For each of 11 nickel-doped crystals, the table gives the change in volume per atom, density of states near the Fermi level and distance to the site's neighbours, computed with PBEsol using the unnamed code.

| crystal | crystal structure | defect | change in volume (%) | DOS within 0.4 eV of the Fermi level (states/eV per atom) | mean distance to neighbours (Å) |
|---|---|---|---|---|---|
| Cr3Rh | Pm-3n | Ni-doped, cell of 32 atoms | −0.98 | 1.391 | 2.486 |
| Al3Cu2 | P-3m1 | Ni-doped, cell of 30 atoms | −0.63 | 0.262 | 2.567 |
| Rh3Se8 | R-3 | Ni-doped, cell of 33 atoms | −0.55 | 0.326 | 2.441 |
| RhMo | R-3m | Ni-doped, −1% biaxial strain in the (0001) plane, cell of 32 atoms | −0.26 | 0.960 | 2.694 |
| Al2Co3GeO8 | Imm2 | Ni-doped, cell of 28 atoms | −0.10 | 0.386 | 2.015 |
| FeCo3 | P4/mmm | Ni-doped, cell of 32 atoms | −0.09 | 1.177 | 2.444 |
| FeCo2Si | Heusler | Ni-doped, cell of 32 atoms | 0.07 | 1.050 | 2.394 |
| TaCo6Mo | P-6m2 | Ni-doped, cell of 24 atoms | 0.18 | 0.935 | 2.521 |
| Co3Si | P6_3/mmc | Ni-doped, cell of 24 atoms | 0.19 | 1.334 | 2.434 |
| Al5FeCu4 | P4/mmm | Ni-doped, cell of 40 atoms | 0.19 | 0.313 | 2.461 |
| CoS | NiAs type | Ni-doped, cell of 36 atoms | 0.41 | 0.793 | 2.363 |

No crystal in the table has a density of states near the Fermi level above that of Ni-doped Cr3Rh, which comes to 1.391 states/eV per atom, and none falls below that of Ni-doped Al3Cu2, at 0.262 states/eV per atom. Knowing the density of states near the Fermi level of a crystal in this table tells one little about its distance to the site's neighbours. A mean density of states near the Fermi level of 0.320 states/eV per atom for the 3 crystals that contain aluminium compares with 0.996 states/eV per atom for all the others.